Computed minimum direct gaps of selected crystals that contain sulfur

The table lists the minimum direct gaps of 9 crystals that contain sulfur, calculated with GLLB-SC in GPAW 26.7.0. Before these calculations, each structure was relaxed with PBE+D3(BJ). The column of mean atomic mass comes from the chemical formula alone.

```json
[
  {"crystal": "WMoS4 (Pmma)", "minimum direct gap (eV)": 1.8, "mean atomic mass (u)": 68},
  {"crystal": "SnSeS (Pmn2_1)", "minimum direct gap (eV)": 1.3, "mean atomic mass (u)": 77},
  {"crystal": "W2SeS3 (Cm)", "minimum direct gap (eV)": 1.9, "mean atomic mass (u)": 90},
  {"crystal": "W4Te3S5 (Cm)", "minimum direct gap (eV)": 1.3, "mean atomic mass (u)": 107},
  {"crystal": "P2S3 (P-1)", "minimum direct gap (eV)": 3.1, "mean atomic mass (u)": 32},
  {"crystal": "Al8Se5S3 (Pm)", "minimum direct gap (eV)": 2.2, "mean atomic mass (u)": 44},
  {"crystal": "MoTeS (Cm)", "minimum direct gap (eV)": 1.5, "mean atomic mass (u)": 85},
  {"crystal": "W3MoS8 (Pmm2)", "minimum direct gap (eV)": 1.8, "mean atomic mass (u)": 75},
  {"crystal": "ZrSnS4 (P-3m1)", "minimum direct gap (eV)": 2.4, "mean atomic mass (u)": 56}
]
```

In most cases, the minimum direct gap is smaller where the mean atomic mass is higher. One case against the trend: for W2SeS3 the mean atomic mass is 90 u and the minimum direct gap is 1.9 eV, for SnSeS the mean atomic mass is 77 u and the minimum direct gap is 1.3 eV. The higher mean atomic mass here comes with the larger minimum direct gap.